Calculated mean nearest-neighbour distance and density of crystals that contain mercury

The table lists mean nearest-neighbour distance and density for 12 crystals that contain mercury, calculated with PBEsol in VASP.

```
crystal      structure  mean nearest-neighbour distance (Å)  density (g/cm³)
Hg5TeS4          I-4m2                               2.5848              7.7
MnHgTe2            R3m                               2.7166              6.6
Cu2HgGeSeS3         Cm                               2.3146              5.9
MgHgSe10          C2/m                               2.5087              5.8
ZnHg4Se3S2        Imm2                               2.4933              7.4
HgO2              Pa-3                               1.7703              9.3
MgHgTe2           Imma                               2.9630              7.5
Ag3Hg3P2          Pmmm                               2.5402              8.0
Hg4TeS3             Cm                               2.5699              7.7
MgZn2Hg3S6        P3m1                               2.4153              5.8
HgAs2           I4_122                               2.5400              7.7
Hg2SnPbS4         Cmmm                               2.7868              8.0
```

In this set, the density does not follow the mean nearest-neighbour distance in any clear way. The mean nearest-neighbour distance of MgHgSe10 (2.5087 Å) is close to that of Ag3Hg3P2 (2.5402 Å), while the densities differ clearly (5.8 g/cm³ and 8.0 g/cm³).